In this section I turn to 18 crystals that contain lutetium. Their band gaps, as listed below, come from calculations with AM05 that I carried out in SIESTA. The crystal structures used here had previously been relaxed with PBE. The mean atomic mass in the table is not a result of the calculations. It follows directly from the chemical formula.

\begin{tabular}{lrrr}
\hline
crystal & structure & mean atomic mass (u) & band gap (eV) \\
\hline
LuAl3O6 & R3 & 35.2 & 4.79 \\
LuScAl2O6 & P-3m1 & 37.0 & 3.76 \\
LuYAl2O6 & P-3m1 & 41.4 & 3.42 \\
LuYAl2O6 & R32 & 41.4 & 5.21 \\
La2LuAl3O9 & Cmmm & 45.2 & 3.22 \\
LaLuAl2O6 & P-3m1 & 46.4 & 3.17 \\
LaLuAl2O6 & I-42m & 46.4 & 3.80 \\
LuCrO3 & Pnma & 55.0 & 0.99 \\
LuNbO4 & P2/c & 55.3 & 3.29 \\
LuNbO4 & P-4m2 & 55.3 & 1.29 \\
LuYO3 & P3m1 & 62.4 & 4.10 \\
LuTaO4 & C2/c & 70.0 & 3.89 \\
LuScP2 & P4/mmm & 70.5 & 0.00 \\
LuFeTe3 & cubic perovskite & 122.7 & 0.00 \\
Lu6CdAu & Pm-3 & 169.9 & 0.00 \\
Lu6InAu & Pm-3 & 170.2 & 0.00 \\
Lu6AuHg & Pm-3 & 180.9 & 0.00 \\
LuAu & CsCl type & 186.0 & 0.00 \\
\hline
\end{tabular}

Looking down the table, I see that the crystals with a higher mean atomic mass mostly show a smaller band gap. A counterexample: LuYO3 (mean atomic mass 62.4 u, band gap 4.10 eV) and La2LuAl3O9 (mean atomic mass 45.2 u, band gap 3.22 eV). The mean atomic mass of LuYO3 is higher, yet its band gap is larger. I have separated the 12 crystals that contain oxygen from the rest. Their mean band gap is 3.41 eV, against 0.00 eV for the others.

Whether all of these crystals can be synthesised is not something these calculations reveal, and some of them exist only on paper.